# Calculated lattice parameter c and minimum optical phonon frequency of crystals with the hcp structure

This section treats 10 crystals with the hcp structure. The table gives their lattice parameter c and minimum optical phonon frequency, each computed with PET-OMat-S in UPET.

\begin{tabular}{lrr}
\hline
crystal & c (Å) & min. optical phonon at Γ (cm⁻¹) \\
\hline
La & 6.2078 & 14 \\
Nb & 5.2529 & -75 \\
Sc & 5.1405 & 126 \\
Hf & 5.0583 & 73 \\
Zn & 4.7311 & 65 \\
Pt & 4.6576 & 36 \\
Pd & 4.6122 & 71 \\
Re & 4.4752 & 104 \\
Ru & 4.2887 & 190 \\
Ni & 4.0729 & 131 \\
\hline
\end{tabular}

Among these crystals, Ru has the highest minimum optical phonon frequency, 190 cm⁻¹, and Nb the lowest, -75 cm⁻¹. On the whole, the lattice parameter c falls as the minimum optical phonon frequency rises, although the trend admits exceptions. One exception concerns Sc and Pt: Sc has the higher minimum optical phonon frequency, 126 cm⁻¹ compared with 36 cm⁻¹, but its lattice parameter c, 5.1405 Å, is larger than the 4.6576 Å of Pt.

We follow the usual convention and print imaginary phonon frequencies as negative values. Any such value tells us that the structure is unstable as it stands.